Calculated mean nearest-neighbour distance and minimum direct gap of crystals that contain silicon

We calculated the mean nearest-neighbour distance and minimum direct gap of 12 crystals that contain silicon with vdW-DF-cx, using SIESTA, and collected the results in the table.

```
crystal,structure,mean nearest-neighbour distance (Å),minimum direct gap (eV)
SiO2,P6_222,1.63,5.69
SiO2,I4_1/amd,1.77,6.42
Si3GeO8,Pmmm,1.80,3.40
GeSiC2,P-6m2,1.84,1.38
SiC,zinc blende,1.90,4.49
SiSnC2,P-4m2,2.00,2.03
Zn2Si2As3P,C2,2.35,1.22
Si5Sn,Imm2,2.41,0.58
SiGe,P3m1,2.41,0.66
Si2GeSn,P-4m2,2.50,0.21
TiPtSi,half-Heusler,2.54,1.77
Ca3SiSe,P3m1,2.96,0.83
```

Ca3SiSe has the largest mean nearest-neighbour distance, 2.96 Å, and SiO2 (P6_222) the smallest, 1.63 Å. In most cases a crystal with a larger mean nearest-neighbour distance than another has a smaller minimum direct gap.

An exception is TiPtSi: its mean nearest-neighbour distance is larger than that of Si5Sn (2.54 Å against 2.41 Å), yet its minimum direct gap is larger (1.77 eV against 0.58 eV). For SiO2 (I4_1/amd) the mean nearest-neighbour distance is 1.77 Å and the minimum direct gap 6.42 eV. For Si3GeO8 these are 1.80 Å and 3.40 eV: nearly the same mean nearest-neighbour distance, clearly different minimum direct gap.